Work function and surface energy for a set of films that contain phosphorus

The table below lists the work function and surface energy of 17 films that contain phosphorus, calculated with PBE in Quantum ESPRESSO.

| crystal | crystal structure | film | work function (eV) | surface energy (J/m²) |
|---|---|---|---|---|
| NbPS(001) | Immm | 6.0 Å | 5.1 | 1.318 |
| YCoCuP2(100) | I-4m2 | 3.9 Å | 4.5 | 1.091 |
| KMnP(100) | P4/nmm | 7.6 Å | 3.1 | 0.647 |
| TaVP2(010) | Imm2 | 8.2 Å | 4.8 | 2.681 |
| LiCu2P2(100) | I4/mmm | 3.9 Å | 4.3 | 0.655 |
| ZrCoP2(100) | P4/nmm | 7.2 Å | 4.5 | 1.611 |
| AlP(0001) | R-3m | 19.7 Å | 4.6 | 1.450 |
| CaAg2P2(100) | I4/mmm | 8.4 Å | 3.7 | 0.707 |
| Ir2P(111) | antifluorite | 12.9 Å | 5.0 | 1.861 |
| CoAsP(100) | P2_1 | 15.6 Å | 5.0 | 0.988 |
| CrFeBP(100) | Pmn2_1 | 3.4 Å | 4.8 | 1.524 |
| In6Sb5P(10-10) | P-3m1 | 3.7 Å | 4.3 | 0.337 |
| Ru2SbP(010) | Pmn2_1 | 12.9 Å | 4.4 | 1.338 |
| ZrNiP2(100) | P4/nmm | 7.2 Å | 4.5 | 1.558 |
| TaNbAsP(11-20) | P3m1 | 8.4 Å | 4.2 | 2.164 |
| AlIn2SbP2(100) | I4mm | 7.4 Å | 4.9 | 0.318 |
| SnP(100) | I4mm | 5.8 Å | 4.8 | 0.616 |

NbPS(001) has the largest work function in the table, 5.1 eV, and KMnP(100) the smallest, 3.1 eV. Knowing the surface energy of one of these crystals doesn't tell you much about its work function. KMnP(100) and LiCu2P2(100) have nearly the same surface energy (0.647 J/m² and 0.655 J/m²), but clearly different work functions: 3.1 eV against 4.3 eV.